The table lists the elastic constant C44, mean nearest-neighbour distance and maximum zone-centre phonon frequency without LO shift of 10 crystals of space group P-3m1, calculated with PET-OMat-S in UPET.

```
crystal    C44 (GPa)  mean nearest-neighbour distance (Å)  max. phonon at Γ, no LO shift (cm⁻¹)
Ti2RuC2N      171.24                                 2.14                                   670
Sc5VN6        155.21                                 2.21                                   634
Hf2NbCN2      184.31                                 2.26                                   622
ZrW2N3        150.22                                 2.18                                   560
Ga2O3          11.14                                 1.97                                   516
VFe2N3        115.40                                 2.02                                   479
BaSrIn4P4      33.45                                 2.77                                   272
LuMn2Sb2        0.65                                 2.78                                   193
CdNiSn2        28.84                                 2.69                                   182
Cs2MnCoI6       1.00                                 3.09                                   147
```

Where the maximum zone-centre phonon frequency without LO shift is higher, the elastic constant C44 tends to be higher as well. Ga2O3 and BaSrIn4P4 go against it. Although the maximum zone-centre phonon frequency without LO shift of Ga2O3 (516 cm⁻¹) is higher than that of BaSrIn4P4 (272 cm⁻¹), its elastic constant C44 (11.14 GPa) is lower than the 33.45 GPa of BaSrIn4P4. At 184.31 GPa, the elastic constant C44 of Hf2NbCN2 is the highest. At 0.65 GPa, that of LuMn2Sb2 is the lowest.